This table shows the mean nearest-neighbour distance, shear modulus, entropy at 298 K and bulk modulus of 10 crystals of space group I-4. None of the values is measured: all were calculated in UPET with PET-OMAD-S.

```
crystal     mean nearest-neighbour distance (Å)  shear modulus (GPa)  entropy at 298 K (J/(K·mol of atoms))  bulk modulus (GPa)
Zr2SiGeO8                                 1.789                92.24                                  14.88               225.3
Ga2CdSe4                                  2.454                19.90                                  38.41                35.4
BeSO4                                     1.504                36.07                                  13.21                32.0
ZrSnS4                                    2.407                 6.20                                  35.95                11.1
Li2AlGaTe4                                2.649                10.76                                  37.22                28.4
Al2CdSe4                                  2.439                19.91                                  35.02                35.7
SnSiO4                                    1.686                15.96                                  19.85                19.6
In2CdSe4                                  2.610                16.06                                  41.80                28.4
AlGaAg2Te4                                2.663                16.69                                  43.23                46.6
ZnGaInSe4                                 2.459                21.64                                  38.14                37.3
```

There is a tendency in the table for the entropy at 298 K to be higher where the mean nearest-neighbour distance is larger. The tendency is not without exceptions. Compare Li2AlGaTe4 with Ga2CdSe4: the mean nearest-neighbour distance of Li2AlGaTe4, 2.649 Å, is larger than the 2.454 Å of Ga2CdSe4, and yet the entropy at 298 K of Li2AlGaTe4, 37.22 J/(K·mol of atoms), is lower than that of Ga2CdSe4, 38.41 J/(K·mol of atoms).

It should be kept in mind that these calculations say nothing about whether every crystal here can be made. Some are known only as calculated structures.